### Summary of band gaps for crystals that contain gallium

For 12 crystals that contain gallium, the band gaps were calculated with TM, using VASP, and are summarised in the table. All calculations were performed on structures relaxed with r2SCAN. The column of mean atomic mass is derived from the chemical formula alone.

```
crystal,structure,band gap (eV),mean atomic mass (u)
HfGa2,P6/mmm,0.00,106.0
Ga4In3Sb7,R3m,0.00,105.4
ZnGaCuIr,I-4m2,0.00,97.7
ScHfGa4,Pmma,0.00,83.7
Ga2Se3,Cc,1.43,75.3
GaCuSe2,I-42d,0.40,72.8
Ga4In3P7,R3m,0.99,60.0
GaSiP,R3m,1.01,42.9
GaN,wurtzite,1.92,41.9
Ti3GaN2,P6_3/mmc,0.00,40.2
GaAlN2,Pmc2_1,3.08,31.2
GaAl3N4,P6_3mc,3.63,25.8
```

Averaged over the 4 crystals that contain nitrogen, the band gap is 2.16 eV. For the remaining crystals the average is 0.48 eV. Crystals with a higher mean atomic mass tend to have a smaller band gap, though not without exceptions. The tendency does not hold for Ga2Se3 compared with Ti3GaN2. With mean atomic mass values of 75.3 u and 40.2 u, their band gaps are 1.43 eV and 0.00 eV, so the band gap of Ga2Se3 is larger.